**Table of densities of states near the Fermi level for crystals of space group Fm-3m**

For 11 crystals of space group Fm-3m we computed the densities of states near the Fermi level at the r2SCAN level in VASP. The results are given in the following table. All calculations start from structures relaxed with PBEsol. The mean atomic mass column is derived from the formula alone and is not part of the computed results.

| crystal | DOS within 0.2 eV of the Fermi level (states/eV per atom) | mean atomic mass (u) |
|---|---|---|
| GaPt7 | 1.072 | 179 |
| ZrV2PbO6 | 0.499 | 50 |
| Sr2FeCuO6 | 0.414 | 39 |
| Ca2TiReO6 | 0.405 | 41 |
| Sr2MgOsO6 | 0.305 | 49 |
| Ba2TiReO6 | 0.291 | 60 |
| Sr2TiReO6 | 0.274 | 51 |
| ZnHg3 | 0.263 | 167 |
| SrCaNb2O6 | 0.242 | 41 |
| RbW2O6 | 0.146 | 61 |
| NaW2O6 | 0.145 | 54 |

The highest density of states near the Fermi level in the table belongs to GaPt7 (1.072 states/eV per atom), and the lowest to NaW2O6 (0.145 states/eV per atom). Comparing the mean atomic mass with the density of states near the Fermi level across the table shows no clear pattern. The series Ca2TiReO6 0.405 states/eV per atom, Sr2TiReO6 0.274 states/eV per atom, Ba2TiReO6 0.291 states/eV per atom differs in one element only, taken further down the same group each time. The density of states near the Fermi level goes up at some steps and down at others.